## Distance to the site's neighbours, change in volume per atom and substitution energy of mercury-doped crystals

This table covers 18 mercury-doped crystals. For each one it gives the distance to the site's neighbours, change in volume per atom and substitution energy. We calculated these with PBE, using VASP 6.6.1.

| crystal | crystal structure | defect | mean distance to neighbours (Å) | change in volume (%) | substitution energy (eV) |
|---|---|---|---|---|---|
| GaIn2SbAs2 | P3m1 | Hg-doped, cell of 24 atoms | 2.6904 | -0.6 | 0.755 |
| Al2GaInP4 | Pm | Hg-doped, cell of 32 atoms | 2.5261 | -0.2 | 1.537 |
| GaAlSb2 | Cm | Hg-doped, −1.5% biaxial strain in the (11-20) plane, cell of 32 atoms | 2.7741 | 0.3 | 0.968 |
| NaTeHO4 | P2_1/c | Hg-doped, cell of 28 atoms | 2.4631 | 0.9 | 3.574 |
| AlCuTe2 | I-42d | Hg-doped, cell of 32 atoms | 2.8300 | 1.0 | 1.039 |
| Al2GaSb3 | P3m1 | Hg-doped, cell of 24 atoms | 2.8012 | 1.2 | 0.957 |
| NbAl2Ni | I-4m2 | Hg-doped, cell of 36 atoms | 2.8183 | 1.2 | 1.714 |
| AlGaIn2O6 | P-6m2 | Hg-doped, cell of 30 atoms | 2.3301 | 1.2 | 4.694 |
| AlIn2As3 | I-4m2 | Hg-doped, cell of 30 atoms | 2.6882 | 1.5 | 1.625 |
| TaNbAl6 | P4/mmm | Hg-doped, cell of 32 atoms | 2.8846 | 1.6 | 1.547 |
| GaPt | P2_13 | Hg-doped, cell of 32 atoms | 2.8219 | 1.7 | 1.794 |
| AlNi | CsCl type | Hg-doped, cell of 32 atoms | 2.6341 | 2.0 | 2.261 |
| K2NaCl3 | P-3m1 | Hg-doped, cell of 24 atoms | 3.0784 | 2.1 | 3.443 |
| GaAlN2 | C222 | Hg-doped, −0.5% biaxial strain in the (110) plane, cell of 32 atoms | 2.2256 | 2.4 | 7.016 |
| Al4GaInN6 | P3m1 | Hg-doped, cell of 36 atoms | 2.2816 | 2.9 | 6.618 |
| ScGaInN3 | P3m1 | Hg-doped, cell of 24 atoms | 2.2961 | 3.0 | 3.831 |
| ScAlIn2N4 | P-42m | Hg-doped, cell of 32 atoms | 2.3308 | 3.2 | 5.970 |
| LiF | I4/mmm | Hg-doped, +0.5% biaxial strain in the (001) plane, cell of 32 atoms | 2.5301 | 14.6 | 6.618 |

Hg-doped K2NaCl3 has the largest distance to the site's neighbours in the table, at 3.0784 Å. Hg-doped GaAlN2 has the smallest distance to the site's neighbours, at 2.2256 Å. In most cases, a larger distance to the site's neighbours goes with a lower substitution energy. There may be exceptions.

An exception is Hg-doped K2NaCl3. Its distance to the site's neighbours is larger than that of Hg-doped GaIn2SbAs2, at 3.0784 Å against 2.6904 Å. Its substitution energy is higher, though, at 3.443 eV against 0.755 eV. The same happens with Hg-doped TaNbAl6 and Hg-doped Al2GaSb3. Hg-doped TaNbAl6 has a larger distance to the site's neighbours than Hg-doped Al2GaSb3, 2.8846 Å compared with 2.8012 Å. Its substitution energy is higher, though: 1.547 eV compared with 0.957 eV. The 4 crystals that contain nitrogen have a mean distance to the site's neighbours of 2.2835 Å. For the rest, the mean is 2.7050 Å. The distance to the site's neighbours of Hg-doped Al2GaInP4 (2.5261 Å) is close to that of Hg-doped LiF (2.5301 Å). The substitution energy is not close, though. It is 1.537 eV for Hg-doped Al2GaInP4 and 6.618 eV for Hg-doped LiF.

All defects here are neutral. The energies assume that atoms are exchanged with the pure elements.